**Densities of states near the Fermi level of crystals that contain scandium**

The table lists densities of states near the Fermi level for 6 crystals that contain scandium, calculated with PBE in GPAW 26.7.0 with local orbitals. The mean atomic mass depends only on the formula of a crystal and is therefore not part of the calculated results.

| crystal | structure | mean atomic mass (u) | DOS within 0.2 eV of the Fermi level (states/eV per atom) |
|---|---|---|---|
| ScP | rock salt | 37.97 | 0.1 |
| ScTaIr6B | F-43m | 154.45 | 0.4 |
| ScNbIr6B | F-43m | 144.67 | 0.4 |
| BaScInSi2 | Cmmm | 70.66 | 0.5 |
| ScSbTe3 | Immm | 109.90 | 0.6 |
| ScGaAu | P6_3mc | 103.88 | 0.7 |

In density of states near the Fermi level, the table spans from ScP, at 0.1 states/eV per atom, up to ScGaAu, at 0.7 states/eV per atom. Knowing the density of states near the Fermi level of a crystal in this set says little about its mean atomic mass.